The table lists maximum atomic spin moment, density of states near the Fermi level and work function for 10 films with (010) faces, calculated with PBEsol in VASP.

| crystal | crystal structure | film | max. spin moment of an atom (μB) | DOS within 0.2 eV of the Fermi level (states/eV per atom) | work function (eV) |
|---|---|---|---|---|---|
| TiVO4(010) | Pc | 13.7 Å | 1.3 | 0.314 | 5.54 |
| Fe3Te4S2(010) | – | 9 Å, S at the surface | 0.3 | 0.684 | 5.00 |
| Fe3Te4Se2(010) | – | 9 Å, Se at the surface | 1.3 | 0.782 | 4.93 |
| Mn2Fe3Co5(010) | – | 10 Å, Mn at the surface | 3.2 | 1.020 | 4.89 |
| Co4Rh(010) | Immm | 5.2 Å | 1.9 | 1.668 | 4.85 |
| NiCu2Pt(010) | Cm | 7.9 Å | 0.6 | 0.954 | 4.81 |
| Co5Ir(010) | Cmmm | 10.5 Å | 1.8 | 1.496 | 4.72 |
| FeNiPd(010) | Imm2 | 3.5 Å | 3.0 | 1.321 | 4.69 |
| Co2CuAg(010) | Cm | 7.7 Å | 1.8 | 1.006 | 4.39 |
| CoCuAg2(010) | C2/m | 8.0 Å | 1.8 | 0.834 | 4.31 |

Where the maximum atomic spin moment is larger, the density of states near the Fermi level is mostly higher as well. One exception is Mn2Fe3Co5(010) compared with Co4Rh(010): its maximum atomic spin moment is larger (3.2 μB against 1.9 μB), but its density of states near the Fermi level is lower (1.020 states/eV per atom against 1.668 states/eV per atom).

The mean density of states near the Fermi level is 1.205 states/eV per atom for the 5 crystals that contain cobalt and 0.811 states/eV per atom for the remainder. The highest density of states near the Fermi level is found for Co4Rh(010) and the lowest density of states near the Fermi level for TiVO4(010), at 1.668 states/eV per atom and 0.314 states/eV per atom.